# Crystals of space group I4/mmm that contain tin, band gap and mean nearest-neighbour distance

Below are band gap and mean nearest-neighbour distance of 6 crystals of space group I4/mmm that contain tin, calculated with LDA using the unnamed plane-wave code.

| crystal | band gap (eV) | mean nearest-neighbour distance (Å) |
|---|---|---|
| SrCaHf4Sn2O12 | 2.78 | 2.16 |
| SrCaZr4Sn2O12 | 2.69 | 2.17 |
| SrCaTi4Sn2O12 | 1.30 | 2.06 |
| Cd8SiGe2Sn | 0.00 | 2.74 |
| SiGe2SnPb8 | 0.00 | 3.02 |
| Sn2CS2 | 0.00 | 2.34 |

Where the mean nearest-neighbour distance is larger, the band gap is mostly smaller. SrCaHf4Sn2O12 and SrCaTi4Sn2O12 go against this: SrCaHf4Sn2O12 has the larger mean nearest-neighbour distance (2.16 Å vs 2.06 Å), yet its band gap is larger (2.78 eV vs 1.30 eV). Averaged over the 3 crystals that contain calcium, the band gap is 2.26 eV, against 0.00 eV for the rest.